## Calculated maximum gap near the Fermi level and maximum atomic spin moment for point defects in crystals that contain sulfur

For 6 point defects in crystals that contain sulfur, maximum gap near the Fermi level and maximum atomic spin moment were calculated with PBE+D3, using SIESTA. The table gives the results. The crystal structures were relaxed beforehand with PBEsol.

<table>
<tr><th>crystal</th><th>crystal structure</th><th>defect</th><th>max. gap near the Fermi level (eV)</th><th>max. spin moment of an atom (μB)</th></tr>
<tr><td>MgS</td><td>P6_3mc</td><td>H interstitial, cell of 33 atoms</td><td>1.626</td><td>0.6</td></tr>
<tr><td>Na2PS3</td><td>C2/m</td><td>P interstitial, cell of 37 atoms</td><td>0.959</td><td>0.6</td></tr>
<tr><td>Zn2SeS</td><td>R3m</td><td>Zn vacancy (next to 3 S and 1 Se), cell of 27 atoms</td><td>2.099</td><td>0.0</td></tr>
<tr><td>Na6S2ClO8F</td><td>Fm-3m</td><td>Cl-on-S antisite, cell of 36 atoms</td><td>3.152</td><td>0.2</td></tr>
<tr><td>Na2S</td><td>Pnma</td><td>Na vacancy (4-fold site), cell of 23 atoms</td><td>2.323</td><td>0.2</td></tr>
<tr><td>AlAgS2</td><td>I-42d</td><td>As-doped, cell of 32 atoms</td><td>1.544</td><td>0.4</td></tr>
</table>

Sorting by maximum atomic spin moment brings out an inverse trend. A larger maximum atomic spin moment generally means a smaller maximum gap near the Fermi level. Against the trend, the Cl-on-S antisite in Na6S2ClO8F has a larger maximum atomic spin moment than the Zn vacancy in Zn2SeS, 0.2 μB against 0.0 μB, and a maximum gap near the Fermi level that is larger, 3.152 eV against 2.099 eV. The Cl-on-S antisite in Na6S2ClO8F has the largest maximum gap near the Fermi level in the table, 3.152 eV. The P interstitial in Na2PS3 has the smallest, 0.959 eV.